For 7 crystals of space group Amm2 that contain titanium, we calculated the volume per atom and density with AM05, using VASP 6.6.1. The results are collected in the table below. The mean atomic mass is listed for reference and follows from the formula, not from any calculation.

| crystal | mean atomic mass (u) | volume per atom (Å³) | density (g/cm³) |
|---|---|---|---|
| TiSnPb2S6 | 77 | 28.333 | 4.53 |
| Hf2Ti7 | 77 | 17.611 | 7.25 |
| Ti2Mo2Si5Ge3 | 54 | 14.055 | 6.36 |
| Ti2VSi3 | 38 | 13.579 | 4.71 |
| TiPN3 | 24 | 12.735 | 3.15 |
| TiAl2CoNi2 | 46 | 12.072 | 6.38 |
| TiNb2CN2 | 46 | 10.611 | 7.14 |

The mean atomic mass and the volume per atom broadly follow each other in this table: where one is higher, the other is mostly larger. An example that does not fit is TiNb2CN2, whose mean atomic mass (46 u) is higher than that of TiPN3 (24 u), although its volume per atom (10.611 Å³) is smaller than that of TiPN3 (12.735 Å³). The volume per atom ranges from 10.611 Å³ for TiNb2CN2 to 28.333 Å³ for TiSnPb2S6. Whether all of these crystals can be made is not something these calculations answer. Some of them exist only on paper.